**Reading a table of formation energies for crystals of four elements**

We calculated the formation energies of 11 crystals of four elements with PBE+D3(BJ), running the calculations in GPAW. The table gathers the results. The mean atomic mass is listed for convenience. It is taken from the formula, not from the calculations.

| crystal | structure | formation energy (eV/atom) | mean atomic mass (u) |
|---|---|---|---|
| InBi2SbTe6 | Cm | −0.1955 | 142.0 |
| Bi4Sb2Te6Se3 | Cm | −0.2453 | 138.8 |
| HfW3Te3Se5 | Pm | −0.4850 | 125.6 |
| InSbTeSe2 | R3m | −0.2970 | 104.4 |
| Sn4Te3Se3S2 | P3m1 | −0.2831 | 96.6 |
| W2Mo2Te3S5 | Cm | −0.6528 | 91.9 |
| ReW3Se2S6 | Cm | −0.7293 | 90.7 |
| ZrSnP2I2 | Pm | −0.5117 | 87.6 |
| TaNbV2Se10 | Cm | −0.3194 | 83.2 |
| Cu2SiP2Cl2 | Fmm2 | −0.1915 | 41.1 |
| YB3As2N6 | P3m1 | 0.0748 | 29.6 |

For formation energy, the table runs from −0.7293 eV/atom for ReW3Se2S6 up to 0.0748 eV/atom for YB3As2N6. Knowing the mean atomic mass of a crystal in this table tells you little about its formation energy. If we take only the crystals that contain tungsten, there are 3 of them, and their mean formation energy is −0.6224 eV/atom. The remaining ones come to −0.2461 eV/atom.